Using SevenNet with SevenNet-0, we computed the volumes per atom of 7 crystals that contain bismuth. The table summarizes the results. The mean atomic mass column is taken from the formulas rather than computed.

| crystal | structure | mean atomic mass (u) | volume per atom (Å³) |
|---|---|---|---|
| TiAl2BiO6 | R3 | 40.68 | 10.69 |
| LiZr2BiO6 | P4/mmm | 49.44 | 14.24 |
| NaBiO3 | R-3 | 55.99 | 15.13 |
| LiBiO2 | R-3m | 61.98 | 13.69 |
| TaBiO4 | I4_1/amd | 75.65 | 16.14 |
| ScBi3Se2O4 | Amm2 | 89.38 | 18.21 |
| Bi2TeSe2 | I-4m2 | 140.70 | 37.10 |

Of all entries, Bi2TeSe2 has the largest volume per atom, at 37.10 Å³, and TiAl2BiO6 the smallest, at 10.69 Å³. As the volume per atom rises, the mean atomic mass mostly rises too, though not in every case. LiZr2BiO6 runs against this trend: its volume per atom is larger than that of LiBiO2 (14.24 Å³ against 13.69 Å³), yet its mean atomic mass, at 49.44 u, is lower than the 61.98 u of LiBiO2.